Sheets that contain selenium: band gap and ionisation energy

The table lists band gap and ionisation energy for 12 sheets that contain selenium, calculated with PBE in Quantum ESPRESSO 7.5. The crystal structures were relaxed beforehand with PBE+D3(BJ).

| crystal | form | band gap (eV) | ionisation energy (eV) |
|---|---|---|---|
| ZrTeSe | 3 layers | 0.25 | 5.47 |
| PtSe2 | 2 layers | 0.23 | 4.80 |
| MoSeS | 4 layers | 0.66 | 5.33 |
| Bi2Se3 | 2 layers | 0.50 | 5.58 |
| MnBi2Te2Se2 | 2 layers | 0.47 | 5.02 |
| HfSeS | 2 layers | 0.70 | 5.73 |
| WSe2 | 3 layers | 1.07 | 4.85 |
| Bi2TeSe2 | 3 layers | 0.64 | 5.46 |
| Hf3Te2SeS3 | single layer | 0.16 | 4.88 |
| InSe | 3 layers | 0.77 | 5.48 |
| BiSbTeSe2 | 3 layers | 0.49 | 5.22 |
| WMoSe4 | 2 layers | 1.16 | 4.99 |

For these crystals, band gap and ionisation energy are not related in any evident way. The highest ionisation energy belongs to HfSeS, at 5.73 eV. The lowest belongs to PtSe2, at 4.80 eV.